Crystals that contain hafnium and their computed effective hole mass, volume per atom, formation energy and effective electron mass

The table below covers 10 crystals that contain hafnium. For each one it gives the effective hole mass, volume per atom, formation energy and effective electron mass as I computed them with r2SCAN in VASP 6.6.1. These results don't settle whether each crystal can be made, and some of them are purely hypothetical.

\begin{tabular}{lrrrrr}
\hline
crystal & structure & hole mass (mₑ) & volume per atom (Å³) & formation energy (eV/atom) & electron mass (mₑ) \\
\hline
HfTiPb3O7 & I4mm & 0.68 & 14.309 & -2.41 & 0.8 \\
Hf2SN2 & P-3m1 & 0.43 & 14.120 & -2.06 & 0.4 \\
ZrHf2Ti2O10 & R3m & 0.72 & 10.160 & -3.51 & 1.7 \\
HfZnO3 & R3c & 2.90 & 11.470 & -2.96 & 0.4 \\
HfSi2GeO8 & P222\_1 & 1.94 & 10.327 & -2.74 & 0.5 \\
YHfNO2 & Pmma & 0.51 & 13.476 & -2.89 & 0.5 \\
ZrHfSi2O8 & Amm2 & 1.49 & 11.132 & -2.90 & 0.4 \\
Hf2SiGeO8 & Cmmm & 1.69 & 10.476 & -3.01 & 0.4 \\
HfSiS4 & I4\_1/amd & 0.96 & 20.742 & -1.17 & 0.4 \\
ZrHfPb2O6 & Amm2 & 0.60 & 14.434 & -2.81 & 0.3 \\
\hline
\end{tabular}

As a rough trend, the entries with a higher formation energy also have a larger volume per atom. One case that doesn't fit is HfSi2GeO8 compared with HfZnO3. The formation energy of HfSi2GeO8 is −2.74 eV/atom and that of HfZnO3 is −2.96 eV/atom, but the volume per atom of HfSi2GeO8 (10.327 Å³) is smaller than the 11.470 Å³ of HfZnO3. Of all the entries, HfSiS4 comes out with the largest volume per atom (20.742 Å³), while the smallest volume per atom belongs to ZrHf2Ti2O10 (10.160 Å³).